### Minimum optical phonon frequency, net spin moment per atom, maximum zone-centre phonon frequency without LO shift and mean nearest-neighbour distance for a set of crystals of three elements

The following table covers 10 crystals of three elements. The minimum optical phonon frequency, net spin moment per atom, maximum zone-centre phonon frequency without LO shift and mean nearest-neighbour distance given there were calculated in the unnamed code with PBEsol.

```
crystal      structure  min. optical phonon at Γ (cm⁻¹)  net moment per atom (μB)  max. phonon at Γ, no LO shift (cm⁻¹)  mean nearest-neighbour distance (Å)
CrBiO3             R3c                             83.3                       0.0                                666.20                               2.0459
Ni2Cu2N         P4/mmm                            127.1                       0.1                                700.22                               2.0065
Al4CoNi3        P4/mmm                            143.9                       0.1                                384.97                               2.4670
HfVGe2          P4/mmm                             63.1                       0.1                                281.28                               2.5907
Sr3NiO4          Pm-3m                           -300.7                       0.2                                343.27                               2.4735
ZrNiO3             R-3                            164.0                       0.4                                638.01                               2.0356
MnAlRu2        Heusler                            239.0                       0.5                                347.89                               2.5560
MnNi2Ge        Heusler                            135.4                       1.0                                248.64                               2.4752
MnPtSn    half-Heusler                            169.4                       1.2                                180.29                               2.6495
MnFe2Co           P4mm                            206.1                       2.0                                307.27                               2.4077
```

Crystals with a higher minimum optical phonon frequency tend, on the whole, to have a larger net spin moment per atom as well. An exception can be seen in CrBiO3, whose minimum optical phonon frequency (83.3 cm⁻¹) is higher than that of Sr3NiO4 (-300.7 cm⁻¹), while its net spin moment per atom (0.0 μB) is smaller than that of Sr3NiO4 (0.2 μB). Averaged over the 4 crystals that contain manganese, the net spin moment per atom is 1.2 μB. For the remaining crystals it is 0.2 μB. In the table of phonon frequencies, a negative value should be read as an imaginary frequency. It indicates that the structure is not stable in this form.